We calculated the mean nearest-neighbour distance and formation energy of 14 crystals that contain lanthanum with PET-MAD-S 1.6 in UPET, and the table summarizes the results. No calculation was needed for the mean atomic mass, since it follows from the formula.

```
crystal              mean nearest-neighbour distance (Å)  formation energy (eV/atom)  mean atomic mass (u)
La2SbClF2 (P4mm)                                    2.74                      -3.046                 78.84
CaLa2S4 (I-42d)                                     2.87                      -2.518                 63.73
La2CdTe4 (I-42d)                                    3.04                      -1.423                128.66
LaTe (wurtzite)                                     3.11                      -1.261                133.25
La3Ga2InPt3 (Amm2)                                  2.84                      -1.101                139.58
LiLaPbP2 (Pmmm)                                     2.71                      -0.832                 83.00
La2Be3P4 (P-6m2)                                    2.30                      -0.806                 47.64
La2Be3As4 (P-6m2)                                   2.38                      -0.744                 67.17
LaIn3 (Cu3Au type)                                  3.35                      -0.602                120.84
LaAl3 (P6_3/mmc)                                    2.88                      -0.503                 54.96
La3Sc3Hg2C2 (P-4m2)                                 2.57                      -0.422                 97.68
La2Be3Sb4 (P-6m2)                                   2.58                      -0.420                 87.99
LaCd (CsCl type)                                    3.39                      -0.371                125.66
LaN2 (fluorite)                                     2.49                       0.238                 55.64
```

Of all the crystals listed, LaN2 has the highest formation energy, at 0.238 eV/atom. The lowest value belongs to La2SbClF2, at -3.046 eV/atom. The mean nearest-neighbour distance and the formation energy do not appear to be related in any clear way for these crystals. With mean nearest-neighbour distances of 2.87 Å and 2.88 Å, CaLa2S4 and LaAl3 are hardly different in this respect. Their formation energies, -2.518 eV/atom and -0.503 eV/atom, are clearly apart. The series La2Be3P4 -0.806 eV/atom, La2Be3As4 -0.744 eV/atom, La2Be3Sb4 -0.420 eV/atom replaces one element by the next one down its group each time. The formation energy goes up at each step. Calculations of this kind do not tell us whether all of these crystals can actually be made, and some of them exist only on paper.